# Table of crystals that contain silver with their formation energy and longitudinal speed of sound

Below you'll find formation energy and longitudinal speed of sound for 20 crystals that contain silver. These are calculated values (PBEsol, run in the unnamed code).

```
crystal       structure  formation energy (eV/atom)  longitudinal speed of sound (km/s)
Y3Zn2Ag          P4/mmm                      −0.358                               4.248
Mg2GaAgTe4        I-42m                      −0.510                               3.517
Ga2Ag2TeSe3        Fmm2                      −0.327                               3.684
RbKAlAgF6         F-43m                      −2.775                               4.263
GaCd2AgSe2S2       Fmm2                      −0.532                               3.984
AgPt7             Fm-3m                      −0.004                               4.311
Ag2SnTe2Se       Cmc2_1                      −0.101                               3.232
TaAgPt3              Cm                      −0.434                               4.457
Y4InAgHg2          R-3m                      −0.526                               3.605
Cu3AgBr4          P-43m                      −0.325                               3.331
In2Ag2SeS3           C2                      −0.421                               3.934
AlCd2AgSe4        I-42m                      −0.571                               3.825
Zr4Ti4Cu3Ag        I4mm                      −0.055                               5.051
Ag2AuSn           P-3m1                       0.040                               3.326
AgBS2             I-42d                      −0.296                               5.344
Li4AgBr2Cl3        Immm                      −1.495                               4.000
AgSb2            P2_1/c                       0.111                               3.285
Al3Co2Ag         P4/mmm                      −0.439                               6.033
Ba2Ag2BiAs        P-6m2                      −0.712                               3.325
BeAg2SnS4           I-4                      −0.465                               4.570
```

The longitudinal speed of sound ranges from 3.232 km/s for Ag2SnTe2Se up to 6.033 km/s for Al3Co2Ag. As far as this table goes, the formation energy doesn't follow the longitudinal speed of sound in any consistent way. Compare RbKAlAgF6 (longitudinal speed of sound 4.263 km/s, formation energy −2.775 eV/atom) with AgPt7 (longitudinal speed of sound 4.311 km/s, formation energy −0.004 eV/atom): close in the first, clearly apart in the second.